# Computed density, band gap and volume per atom: crystals of space group P3m1

We calculated the density, band gap and volume per atom for 7 crystals of space group P3m1 and collected the results in the table below. The method was PBEsol+D3, and the program was GPAW. We did not calculate the mean atomic mass. It came straight from the formula of each crystal.

\begin{tabular}{lrrrr}
\hline
crystal & density (g/cm³) & mean atomic mass (u) & band gap (eV) & volume per atom (Å³) \\
\hline
CdZnS2 & 4.726 & 60.48 & 1.390 & 21.251 \\
Al2GaAs2P & 3.865 & 50.75 & 1.200 & 21.805 \\
MgSiAs2 & 3.597 & 50.56 & 0.000 & 23.341 \\
MgGeAs2 & 4.184 & 61.69 & 0.000 & 24.485 \\
MgSnAs2 & 4.533 & 73.21 & 0.000 & 26.822 \\
MgPbAs2 & 5.653 & 95.34 & 0.000 & 28.003 \\
Hg2TeS & 8.057 & 140.21 & 0.000 & 28.898 \\
\hline
\end{tabular}

The volume per atom and the mean atomic mass tended to move together. Crystals whose volume per atom was larger mostly had a mean atomic mass that was higher. Not all crystals followed this. Compared with CdZnS2, MgSiAs2 had a larger volume per atom, 23.341 Å³ against 21.251 Å³, and still a lower mean atomic mass, 50.56 u against 60.48 u. Looking down the volume per atom column, we found the largest value for Hg2TeS (28.898 Å³) and the smallest for CdZnS2 (21.251 Å³).